## Calculated density of states near the Fermi level and distance to the site's neighbours of point defects in crystals that contain palladium

The table lists the density of states near the Fermi level and distance to the site's neighbours of 17 point defects in crystals that contain palladium, calculated with r2SCAN in the unnamed code.

```
crystal,crystal structure,defect,DOS within 0.4 eV of the Fermi level (states/eV per atom),mean distance to neighbours (Å)
Co2PdSi6,P-3m1,"Cu-doped, cell of 36 atoms",0.223,2.385
Ni3Pd2Pt3Si4,Pm,"Ga-doped, cell of 24 atoms",0.221,2.485
NiPdGe,P4/nmm,"As-doped, cell of 24 atoms",0.308,2.512
NiPdSi2,Pmn2_1,"Zn-doped, cell of 32 atoms",0.257,2.561
NiPdSi,P-62m,"Sn-doped, cell of 27 atoms",0.234,2.621
ThAl8Pd4,I4/mmm,6.25% Zn,0.315,2.698
Ti2Pd,I4/mmm,11.1% Pt,0.683,2.727
ScInPdPt,F-43m,"Ge-doped, cell of 32 atoms",0.454,2.739
SrPd2As2,P4/mmm,12.5% In,0.296,2.743
TiPd3,P6_3/mmc,2.78% Au,0.513,2.784
ScPd6Sb,P4/mmm,"Ge-doped, cell of 32 atoms",0.398,2.789
La3Pd3As4,I-43d,8.33% Zn,0.684,2.804
CuPd2Sn,P4/mmm,25% Pb,0.385,2.839
Ga3Pd7,C2/m,14.3% In,0.348,2.885
Ti3Pd5,P4/mmm,"Hf-doped, cell of 32 atoms",0.670,2.957
PdTe,NiAs type,6.25% Bi,0.522,3.049
ThPd,Pnma,"Au-doped, cell of 32 atoms",0.831,3.089
```

The distance to the site's neighbours and the density of states near the Fermi level tend to rise together. Compare Ga3Pd7 with 14.3% In with Ti2Pd with 11.1% Pt: the distance to the site's neighbours is 2.885 Å and 2.727 Å respectively, so Ga3Pd7 with 14.3% In has the larger distance to the site's neighbours, yet its density of states near the Fermi level is lower (0.348 states/eV per atom against 0.683 states/eV per atom). A similar distance to the site's neighbours need not mean a similar density of states near the Fermi level: Ti2Pd with 11.1% Pt and SrPd2As2 with 12.5% In have distances to the site's neighbours of 2.727 Å and 2.743 Å but densities of states near the Fermi level of 0.683 states/eV per atom and 0.296 states/eV per atom.